In this exercise we examine 8 crystals of two elements. The table reports their elastic constant C33, shear modulus, density and elastic constant C12, each calculated with rev-vdW-DF2 as implemented in VASP.

| crystal | structure | C33 (GPa) | shear modulus (GPa) | density (g/cm³) | C12 (GPa) |
|---|---|---|---|---|---|
| HS | P4_12_12 | 17.68 | 6.0 | 1.76 | 9 |
| HgBr | I4/mmm | 87.60 | 7.5 | 7.62 | 18 |
| PbSe | P6_3mc | 22.96 | 11.8 | 7.43 | 23 |
| HgO | P3_221 | 66.27 | 14.4 | 10.81 | 24 |
| GaP | P6_3/mmc | 16.04 | 15.6 | 3.38 | 97 |
| GaSe | P6_3/mmc | 34.08 | 18.0 | 4.93 | 23 |
| WTe2 | P6_3/mmc | 46.87 | 33.2 | 9.54 | 26 |
| VS2 | CdI2 type | 48.27 | 37.9 | 3.82 | 31 |

A higher elastic constant C33 is generally accompanied by a higher density in this table. Consider, as a counterexample, VS2 and PbSe. The elastic constant C33 is 48.27 GPa for VS2 and 22.96 GPa for PbSe, whereas the density is 3.82 g/cm³ and 7.43 g/cm³, so the density of VS2 is lower despite its higher elastic constant C33. Of the crystals in the table, HgBr has the highest elastic constant C33, at 87.60 GPa, and GaP the lowest, at 16.04 GPa.